### Computed band gaps of crystals of space group Pm

The table lists the band gaps of 8 crystals of space group Pm, calculated with HSEsol in VASP. The structures are relaxed with PBEsol first and then used as they are. The calculations do not produce the mean atomic mass. The formula determines it.

```
crystal,mean atomic mass (u),band gap (eV)
ZrCu2PbTe4,117.0,0.27
ZrCu2PbSe4,92.7,0.54
ZrCu2PbS4,69.2,0.74
Ga6In6Sb2AsP9,71.0,0.83
Ga6In6SbAs2P9,69.1,1.11
MgCd5Se3S3,76.6,1.93
Si2Ge3SnN8,36.1,3.62
ScAl2GaN4,28.1,4.48
```

Crystals with a larger band gap mostly have a lower mean atomic mass. Compare MgCd5Se3S3 and ZrCu2PbS4. The band gap of MgCd5Se3S3 is larger, 1.93 eV against 0.74 eV, yet its mean atomic mass of 76.6 u is higher than the 69.2 u of ZrCu2PbS4. ScAl2GaN4 has the largest band gap in the table, at 4.48 eV, and ZrCu2PbTe4 the smallest, at 0.27 eV. Crystals that contain zirconium, 3 in all, average 0.52 eV in band gap, against 2.39 eV for the remainder.